This table lists the density of states near the Fermi level and Fermi velocity of 12 crystals of two elements. The values were calculated with WC in Elk. A relaxation with PBE was done first. The calculations here use the resulting structures. The mean atomic mass depends only on the chemical formula. It is therefore not a calculated property.

| crystal | mean atomic mass (u) | DOS within 0.2 eV of the Fermi level (states/eV per atom) | mean Fermi velocity (×10⁵ m/s) |
|---|---|---|---|
| TbTe (WC type) | 143.3 | 3.60 | 0.7 |
| CuRh3 (Pmmm) | 93.1 | 1.35 | 2.7 |
| VFe (CsCl type) | 53.4 | 1.31 | 2.8 |
| HfW (Cmmm) | 181.2 | 1.20 | 5.0 |
| TaGe (P6_3/mmc) | 126.8 | 0.90 | 3.8 |
| HgTe (CsCl type) | 164.1 | 0.79 | 7.5 |
| MoC (rock salt) | 54.0 | 0.64 | 5.8 |
| SnBi (I-4m2) | 163.8 | 0.54 | 10.5 |
| GaSb (I-4m2) | 95.7 | 0.41 | 11.8 |
| NbW3 (P2/m) | 161.1 | 0.39 | 7.6 |
| CoSi2 (fluorite) | 38.4 | 0.35 | 7.4 |
| AlCu3 (Fm-3m) | 54.4 | 0.27 | 11.7 |

- Crystals with a higher Fermi velocity tend to have a lower density of states near the Fermi level. This is a general trend and not a strict rule.
- Comparing SnBi and CoSi2 shows an exception. The Fermi velocity is higher for SnBi (10.5 ×10⁵ m/s) than for CoSi2 (7.4 ×10⁵ m/s). The density of states near the Fermi level, however, is higher for SnBi (0.54 states/eV per atom) than for CoSi2 (0.35 states/eV per atom).
- Among these crystals, the Fermi velocity is highest for GaSb, with 11.8 ×10⁵ m/s. It is lowest for TbTe, with 0.7 ×10⁵ m/s.